### Table of density of states near the Fermi level and Fermi velocity for crystals that contain titanium

For 11 crystals that contain titanium, the table reports the density of states near the Fermi level and Fermi velocity as calculated with SCAN in GPAW 26.7.0. Before these calculations, a relaxation with PBEsol fixed the crystal structures.

```
crystal   structure  DOS within 0.2 eV of the Fermi level (states/eV per atom)  mean Fermi velocity (×10⁵ m/s)
TiNi         P2_1/m                                                       0.46                           2.694
Ti2AlMo     Heusler                                                       0.64                           3.278
TiAu      CsCl type                                                       0.68                           4.006
Ti2IrMo     Heusler                                                       0.77                           4.093
TiSn       P6_3/mmc                                                       0.38                           2.637
TiZn3    Cu3Au type                                                       0.71                           3.912
TiNi      CsCl type                                                       1.17                           3.736
Ti2AlRu      P4/mmm                                                       0.85                           2.443
TiSb      NiAs type                                                       0.82                           2.739
TiAs      NiAs type                                                       0.76                           2.955
HfTiGe2        Amm2                                                       0.40                           4.436
```

TiNi (CsCl type) shows the highest density of states near the Fermi level in the table, at 1.17 states/eV per atom, while TiSn shows the lowest density of states near the Fermi level, at 0.38 states/eV per atom. The table reveals no clear link between the density of states near the Fermi level and the Fermi velocity.